### Crystals of space group P-3m1 that contain sulfur and their calculated formation energy and density

The table below lists the formation energy and density of 13 crystals of space group P-3m1 that contain sulfur, all calculated with PBE in VASP.

| crystal | formation energy (eV/atom) | density (g/cm³) |
|---|---|---|
| Mg3SO2 | -2.090 | 3.120 |
| BaLi2S2 | -1.614 | 3.136 |
| AlGaCu2S4 | -0.540 | 3.764 |
| Cs2BaZrS4 | -1.297 | 4.100 |
| ScNb2AsS4 | -0.841 | 4.553 |
| Nb2InAsS4 | -0.786 | 5.127 |
| Mg2Cd4Se3S3 | -0.766 | 5.416 |
| Nb2BiPS4 | -0.650 | 5.645 |
| Ge3Te2S | -0.088 | 5.676 |
| Y2AsTe2S | -0.930 | 5.838 |
| Ag3Bi2AsS6 | -0.145 | 6.522 |
| Au2Ge2S5 | 0.062 | 6.879 |
| Cd4Hg2Se3S3 | -0.293 | 7.257 |

The density and the formation energy broadly rise together: a higher density usually comes with a higher formation energy. Y2AsTe2S and AlGaCu2S4 go against this tendency: with a density of 5.838 g/cm³, Y2AsTe2S exceeds AlGaCu2S4 (3.764 g/cm³) in this respect, yet its formation energy, -0.930 eV/atom, is lower than that of AlGaCu2S4, -0.540 eV/atom. The highest density in the table belongs to Cd4Hg2Se3S3, at 7.257 g/cm³, while Mg3SO2 has the lowest, at 3.120 g/cm³.

Because PBE usually overestimates volumes slightly, the densities it gives are slightly too low.